### Calculated maximum atomic spin moment, Fermi velocity and degree of spin polarisation near the Fermi level for crystals that contain antimony

Calculations with PBE in VASP gave the maximum atomic spin moment, Fermi velocity and degree of spin polarisation near the Fermi level for 9 crystals that contain antimony, which are tabulated below.

| crystal | max. spin moment of an atom (μB) | mean Fermi velocity (×10⁵ m/s) | degree of spin polarisation (%) |
|---|---|---|---|
| TmSb (NiAs type) | 1.5 | 0.68 | 86 |
| TiFeSb (half-Heusler) | 1.2 | 2.06 | 72 |
| MnPtSb (half-Heusler) | 3.9 | 7.04 | 65 |
| Cr2BiSb (P-6m2) | 3.0 | 4.17 | 50 |
| MnPdSb (half-Heusler) | 3.9 | 7.46 | 49 |
| Mn2CdSb (P-6m2) | 3.5 | 3.28 | 39 |
| NbMnSb2 (P-3m1) | 3.3 | 2.88 | 31 |
| Fe2SbP (P-6m2) | 0.9 | 2.97 | 29 |
| TiMnSbAs (P3m1) | 3.1 | 3.10 | 9 |

A mean maximum atomic spin moment of 3.5 μB was found for the 5 crystals that contain manganese, and one of 1.6 μB for the rest. The maximum atomic spin moment tended to rise with the Fermi velocity. Against this tendency, the Fermi velocity of Cr2BiSb (4.17 ×10⁵ m/s) exceeded that of NbMnSb2 (2.88 ×10⁵ m/s), while the maximum atomic spin moment of Cr2BiSb, at 3.0 μB, was smaller than that of NbMnSb2, at 3.3 μB. Fe2SbP and TmSb formed a further exception: the Fermi velocity of Fe2SbP was higher (2.97 ×10⁵ m/s against 0.68 ×10⁵ m/s), whereas its maximum atomic spin moment was smaller (0.9 μB against 1.5 μB).